Table of maximum zone-centre phonon frequency without LO shift, formation energy and lattice parameter b for crystals of space group P2/m that contain silicon

The table lists the maximum zone-centre phonon frequency without LO shift, formation energy and lattice parameter b of 12 crystals of space group P2/m that contain silicon. All values were calculated with PET-OMAD-S in UPET 0.3.1.

```
crystal,"max. phonon at Γ, no LO shift (cm⁻¹)",formation energy (eV/atom),b (Å)
Pt8Si3Ge,376.4,-0.6562,5.555
Nb3MoSi8,343.2,-0.5644,4.590
NbW3Si8,401.1,-0.4757,4.551
W3MoSi8,422.2,-0.4840,4.527
VW3Si8,423.1,-0.4746,4.504
BaLaSi4,422.2,-0.4891,4.086
Si5Pb,479.4,0.1934,3.981
Si5Sn,485.9,0.0759,3.958
BaNaSi4,454.9,-0.1981,3.957
Si3Ge,487.7,0.0080,3.879
Zr4Si3Ge,358.1,-0.6481,3.830
Ti2SiGe,358.2,-0.5788,3.775
```

- Crystals with a higher maximum zone-centre phonon frequency without LO shift mostly have a higher formation energy.
- Compare Pt8Si3Ge and Nb3MoSi8. Pt8Si3Ge has a higher maximum zone-centre phonon frequency without LO shift, 376.4 cm⁻¹ against 343.2 cm⁻¹. Yet its formation energy is lower, −0.6562 eV/atom against −0.5644 eV/atom.
- The largest value of the formation energy is 0.1934 eV/atom, for Si5Pb. The smallest is −0.6562 eV/atom, for Pt8Si3Ge.